Data for point defects in crystals that contain yttrium: substitution energy, change in volume per atom and maximum gap near the Fermi level

In the table below, 8 point defects in crystals that contain yttrium are listed together with their substitution energy, change in volume per atom and maximum gap near the Fermi level, which were calculated with PBE using Quantum ESPRESSO.

| crystal | crystal structure | defect | substitution energy (eV) | change in volume (%) | max. gap near the Fermi level (eV) |
|---|---|---|---|---|---|
| YAgO2 | P6_3/mmc | Hg-doped, +1.2% biaxial strain in the (0001) plane, cell of 32 atoms | 1.04 | 1.133 | 1.37 |
| Y2O3 | Ia-3 | La-doped, cell of 40 atoms | 0.63 | 1.297 | 4.14 |
| Y2Sc3In2N7 | Imm2 | Zr-doped, cell of 28 atoms | -4.18 | -0.547 | 0.77 |
| YAl2N3 | P-3m1 | Ti-doped, cell of 24 atoms | -1.08 | 0.268 | 0.35 |
| YScAlN3 | P3m1 | O-doped, cell of 24 atoms | -2.78 | -0.415 | 0.43 |
| YSc2N3 | C2/m | Cd-doped, cell of 24 atoms | 5.95 | 1.592 | 0.58 |
| YScInN3 | Imm2 | Ge-doped, cell of 30 atoms | 0.91 | -0.282 | 0.78 |
| Y3C2I | P-3m1 | N-doped, cell of 24 atoms | -2.48 | -1.219 | 0.33 |

The highest substitution energy in the table is found for Cd-doped YSc2N3 (5.95 eV), the lowest for Zr-doped Y2Sc3In2N7 (-4.18 eV). For most entries, a higher substitution energy is accompanied by a larger change in volume per atom. Hg-doped YAgO2 and La-doped Y2O3 run against this tendency. Although Hg-doped YAgO2 has the higher substitution energy (1.04 eV, compared with 0.63 eV for La-doped Y2O3), its change in volume per atom of 1.133 % is smaller than the 1.297 % of La-doped Y2O3. All defects were treated as neutral. Their energies are given for atoms exchanged with the pure elements.